# Effective hole mass and minimum direct gap of crystals that contain selenium

Below, the effective hole mass and minimum direct gap of 6 crystals that contain selenium are shown. These values were obtained from rVV10 calculations in VASP. Relaxation of the structures was done beforehand, with PBE+D3(BJ). No calculation gives the mean atomic mass. It is read from the formula.

```
crystal           hole mass (mₑ)  mean atomic mass (u)  minimum direct gap (eV)
GaInSeS (P6_3mc)            0.19                 73.89                      0.5
WMoSe2S2 (Cm)               0.76                 83.64                      1.4
MoSe2 (R3m)                 0.88                 84.63                      1.6
Hf3SeS5 (Cm)                0.55                 86.08                      0.8
Hf2SeS3 (Cm)                0.38                 88.69                      0.7
MoTeSe (R3m)                1.06                100.84                      1.3
```

At the top of the range in minimum direct gap stands MoSe2, with 1.6 eV. At the bottom stands GaInSeS, with 0.5 eV. When the crystals are compared, a larger minimum direct gap is usually matched by a larger effective hole mass. Against this tendency, the effective hole mass of WMoSe2S2 (0.76 mₑ) is smaller than that of MoTeSe (1.06 mₑ), although WMoSe2S2 has a larger minimum direct gap (1.4 eV against 1.3 eV). If only the 3 crystals that contain molybdenum are taken, the mean minimum direct gap is 1.4 eV. For the others, the mean is 0.7 eV.